The table below lists the volume per atom and maximum atomic spin moment of 9 crystals that contain silver, all calculated with PBE in the unnamed code.

| crystal | structure | volume per atom (Å³) | max. spin moment of an atom (μB) |
|---|---|---|---|
| Ag2Pt3Ru5 | Cmmm | 15.05 | 0.4 |
| InCoAgSb | Pmn2_1 | 20.36 | 0.6 |
| NiAgO2 | Cmcm | 11.67 | 0.7 |
| NiAgO2 | P6_3/mmc | 11.70 | 0.7 |
| CeZnAgAs2 | P3m1 | 22.40 | 0.9 |
| Al7Co4Ag3 | P3m1 | 14.52 | 1.3 |
| Co2Ag3 | R-3m | 15.22 | 1.8 |
| CrAgO2 | C2/m | 12.13 | 2.3 |
| ErAgSO | I-4m2 | 18.02 | 2.8 |

The values of maximum atomic spin moment span the interval between Ag2Pt3Ru5, at 0.4 μB, and ErAgSO, at 2.8 μB. The maximum atomic spin moment does not follow the volume per atom in any evident way here. A similar volume per atom does not guarantee a similar maximum atomic spin moment. For Ag2Pt3Ru5 the two values are 15.05 Å³ and 0.4 μB, and for Co2Ag3 they are 15.22 Å³ and 1.8 μB.